Crystals of four elements and their elastic constant C11 and volume per atom

Calculations with MACE-MPA-0 in MACE 0.3.16 gave the elastic constant C11 and volume per atom of 13 crystals of four elements. The table shows the results. The mean atomic mass is not a calculated result. It follows from the formula.

```
crystal      structure  mean atomic mass (u)  C11 (GPa)  volume per atom (Å³)
AgAuPdBi          R-3m                155.06        111                  20.0
LuCo2SiGe         I4mm                 78.71        213                  14.9
CaCu2SnSe4       I-42m                 75.22         60                  26.4
CaNiAuP2         I-4m2                 71.54        105                  16.8
HfMo2CN2         P-3m1                 68.40        414                  11.0
EuSnCl2O2         P4mm                 62.26        119                  18.1
Ca2CuBiO4       P4/mmm                 52.08        269                  14.7
La2ZnMo3O10      I-4m2                 49.44        229                  13.7
InAgGe2O6          R-3                 46.39        237                  14.2
Sr2YRuO6           R-3                 46.12        201                  14.2
BaNbAsO6          P312                 44.57        190                  15.4
SrCaRu2O6       P4/mmm                 42.58        229                  12.4
SrCaZr2O6       P4/mmm                 40.61        319                  14.6
```

The elastic constant C11 ranges from 60 GPa for CaCu2SnSe4 to 414 GPa for HfMo2CN2. Crystals with a higher elastic constant C11 mostly have a smaller volume per atom. An exception is SrCaZr2O6. Its elastic constant C11 of 319 GPa is higher than the 229 GPa of SrCaRu2O6. Its volume per atom of 14.6 Å³ is larger than the 12.4 Å³ of SrCaRu2O6.